This table collects effective electron mass, effective hole mass and mean nearest-neighbour distance for 11 crystals that contain nitrogen, each calculated with r2SCAN+D3(BJ)-ATM in the unnamed plane-wave code.

```
crystal           structure  electron mass (mₑ)  hole mass (mₑ)  mean nearest-neighbour distance (Å)
H4C9SN2                C2/m                1.78           2.353                                 1.24
SeC2S2N2               Pnma                0.79           2.316                                 1.46
LiSiNO               Pca2_1                0.50           2.103                                 1.71
Sc3Al3Ga3In2BN12         P3                0.27           0.787                                 1.89
Sc3Al3Ga2In3BN12         P3                0.25           0.803                                 1.90
In5BN6                 P31m                0.07           0.187                                 1.91
Sc3Al3GaIn4BN12          P3                0.22           0.763                                 1.91
Sc3Al3In5BN12          P31m                0.21           0.856                                 1.92
YAlGaN3                  Cc                0.62           1.226                                 1.95
Sc2AlGaN4                Cm                0.43           0.454                                 2.10
Sc4InN5              I4/mmm                0.28           0.389                                 2.23
```

The effective electron mass is largest for H4C9SN2 and smallest for In5BN6, at 1.78 mₑ and 0.07 mₑ respectively. Crystals with a larger effective hole mass mostly have a larger effective electron mass as well. Compare Sc3Al3In5BN12 with Sc2AlGaN4. Sc3Al3In5BN12 has the larger effective hole mass, 0.856 mₑ against 0.454 mₑ, and still its effective electron mass of 0.21 mₑ is smaller than the 0.43 mₑ of Sc2AlGaN4. The 6 crystals that contain indium have a mean effective electron mass of 0.22 mₑ, the others one of 0.82 mₑ.